## Outward shift of the neighbours and maximum shift of a host atom across point defects in crystals that contain tin

For 13 point defects in crystals that contain tin, outward shift of the neighbours and maximum shift of a host atom were calculated with PBE using Quantum ESPRESSO. The results are tabulated below.

```
crystal    crystal structure                                                defect  mean outward shift of neighbours (Å)  max. shift of a host atom (Å)
SiSn3O8                 Cmmm            Sn vacancy (site 2 of 2), cell of 23 atoms                                   0.1                           0.20
Si3Ge4Sn                 R3m            Ge vacancy (site 8 of 8), cell of 47 atoms                                  -0.5                           0.53
SiSn                     R3m  Sn vacancy (next to 1 Si and 3 Sn), cell of 31 atoms                                  -0.5                           0.62
SiSn3                  P-4m2    Si-on-Sn antisite (next to 4 Sn), cell of 32 atoms                                  -0.2                           0.18
Si4GeSnN8                 Pm            Si vacancy (site 1 of 4), cell of 27 atoms                                   0.0                           0.32
Co3Sn2S2                R-3m                          Co vacancy, cell of 27 atoms                                  -0.2                           0.22
GeSn             zinc blende                          Sn vacancy, cell of 31 atoms                                  -0.5                           0.51
HfSn3O8                 Cmmm     Hf-on-Sn antisite (site 1 of 2), cell of 24 atoms                                   0.0                           0.01
LiScSn          half-Heusler                          Sc vacancy, cell of 23 atoms                                  -0.9                           0.86
HfSnO4                  Cmmm   O vacancy (next to 1 Hf and 2 Sn), cell of 23 atoms                                   0.0                           0.15
Si2GeSn3                P3m1    Ge-on-Si antisite (next to 4 Sn), cell of 24 atoms                                   0.0                           0.04
SnP                rock salt                          Sn vacancy, cell of 31 atoms                                   0.1                           0.10
Ta6InSn                 Pm-3                   In-on-Ta antisite, cell of 32 atoms                                   0.1                           0.10
```

The maximum shift of a host atom is largest for the Sc vacancy in LiScSn, at 0.86 Å, and smallest for the Hf-on-Sn antisite in HfSn3O8, at 0.01 Å. Crystals with a larger maximum shift of a host atom mostly have a smaller outward shift of the neighbours. The trend does not hold for the Sn vacancy in SiSn3O8 and the Hf-on-Sn antisite in HfSn3O8. With 0.20 Å against 0.01 Å, the maximum shift of a host atom of the Sn vacancy in SiSn3O8 is larger, while its outward shift of the neighbours, 0.1 Å against 0.0 Å, is larger. The maximum shift of a host atom is larger for the Si vacancy in Si4GeSnN8 (0.32 Å) than for the Si-on-Sn antisite in SiSn3 (0.18 Å), but the outward shift of the neighbours is larger for the Si vacancy in Si4GeSnN8 (0.0 Å) than for the Si-on-Sn antisite in SiSn3 (-0.2 Å), so this pair is another exception.